The table below lists the calculated density of states near the Fermi level, net spin moment per atom and degree of spin polarisation near the Fermi level of 7 crystals that contain cobalt. All values were obtained with r2SCAN in Quantum ESPRESSO 7.5. The geometries were not optimised in these calculations but taken from an earlier relaxation with PBE.

| crystal | DOS within 0.2 eV of the Fermi level (states/eV per atom) | net moment per atom (μB) | degree of spin polarisation (%) |
|---|---|---|---|
| MnCoPt (P3m1) | 0.722 | 2.08 | 62.78 |
| FeCo2Pd (P4mm) | 0.755 | 1.82 | 67.35 |
| MnFeCo3Pt3 (P4mm) | 0.679 | 1.72 | 56.87 |
| FeCoNiPd (Pmmm) | 0.586 | 1.51 | 49.03 |
| TaCo2 (cubic Laves) | 0.932 | 1.10 | 15.73 |
| Na2CoNiO4 (P-3m1) | 0.786 | 0.54 | 16.99 |
| Co3RuSi4 (R3) | 0.457 | 0.18 | 46.11 |

The largest net spin moment per atom in the table belongs to MnCoPt (2.08 μB), the smallest to Co3RuSi4 (0.18 μB). There is a general tendency for the degree of spin polarisation near the Fermi level to be higher where the net spin moment per atom is larger. The tendency does not hold everywhere. For TaCo2, the net spin moment per atom is 1.10 μB, above the 0.18 μB of Co3RuSi4, but the degree of spin polarisation near the Fermi level of TaCo2, 15.73 %, is lower than that of Co3RuSi4, 46.11 %. Those 3 crystals that contain iron average 1.68 μB in net spin moment per atom, while the remaining ones average 0.98 μB.